**Crystals that contain barium and their volume per atom and density**

I calculated the volume per atom and density of 9 crystals that contain barium with PET-OMat-S, running UPET, and set out the values in the table below. The mean atomic mass in the table is not a result of the calculations. It follows directly from the chemical formula.

```
crystal    structure  mean atomic mass (u)  volume per atom (Å³)  density (g/cm³)
BaY2NiO5        Immm                 50.43                13.986            5.987
BaYCuAgO5       P4mm                 53.07                14.024            6.284
Ba2ZrSnO6      Fm-3m                 58.06                14.914            6.464
Ba2CaOsO6      Fm-3m                 60.10                15.120            6.600
Ba2CaWO6        I4/m                 59.46                15.451            6.390
Ba6Pt5O15        R32                 78.44                16.324            7.979
BaScInSi2       Cmmm                 70.66                25.065            4.681
BaZrS3          Pnma                 64.95                25.407            4.245
Ba8Sb4H2O     I4/mmm                106.91                35.157            5.050
```

No crystal in the table exceeds Ba8Sb4H2O in volume per atom (35.157 Å³), and none falls below BaY2NiO5 (13.986 Å³). A larger volume per atom goes, in most cases, with a higher mean atomic mass. I note an exception in BaZrS3 and Ba6Pt5O15. Although BaZrS3 has a larger volume per atom (25.407 Å³) than Ba6Pt5O15 (16.324 Å³), its mean atomic mass of 64.95 u is lower than the 78.44 u found for Ba6Pt5O15.